### A table of band gaps for crystals of four elements

For 21 crystals of four elements, we calculate the band gaps with HSE06, running the calculations in VASP, and collect the results in the table below. We take the structures as relaxed with r2SCAN and do not relax them again. The mean atomic mass does not come from the calculations. It follows directly from the chemical formula.

| crystal | structure | mean atomic mass (u) | band gap (eV) |
|---|---|---|---|
| Ga2InSbAs2 | P3m1 | 87.64 | 0.0 |
| Ba3CaRu2Se9 | P-3m1 | 91.00 | 0.0 |
| CdPbAsP | I2_12_12_1 | 106.38 | 0.0 |
| Zn2SnTe2Se | P-3m1 | 97.27 | 0.0 |
| BaZrPI | R3m | 96.61 | 0.0 |
| LuYNi2Sb2 | P-4m2 | 104.13 | 0.4 |
| In6SbAsP4 | Pm | 84.12 | 0.6 |
| AlGa3Sb2As2 | Cmm2 | 78.69 | 0.8 |
| Pd2TeSeS2 | Pc | 80.59 | 1.1 |
| Al2Cu2SO3 | Pm | 32.64 | 1.2 |
| ZnInNO | Pmc2_1 | 52.55 | 1.3 |
| InAu2BiO4 | P-3m1 | 97.72 | 1.5 |
| ScAu2BiO4 | P-3m1 | 88.98 | 2.2 |
| LaTaSn2O6 | Fm-3m | 65.33 | 2.3 |
| Sc3Ga2InN6 | C2/m | 39.43 | 2.8 |
| LaSc3Al4O12 | Im-3m | 28.68 | 3.1 |
| KScHf2O6 | P4/mmm | 53.70 | 3.2 |
| Y2InCu3O6 | C2/m | 48.27 | 3.3 |
| CuCNO | P6_3mc | 26.39 | 3.3 |
| Ba2ZrSnO6 | P4/mmm | 58.06 | 3.8 |
| Li8GeSnO8 | Amm2 | 20.83 | 5.1 |

Split the table in two: 11 crystals contain oxygen and average a band gap of 2.8 eV, and the remaining ones average 0.6 eV. Where the band gap is larger, the mean atomic mass tends to be lower. With a band gap of 1.5 eV, InAu2BiO4 outranks Ga2InSbAs2 at 0.0 eV. Its mean atomic mass, however, comes out higher: 97.72 u for InAu2BiO4 against 87.64 u for Ga2InSbAs2. Such calculations cannot tell whether all of these crystals can be made. A few of them exist only on paper.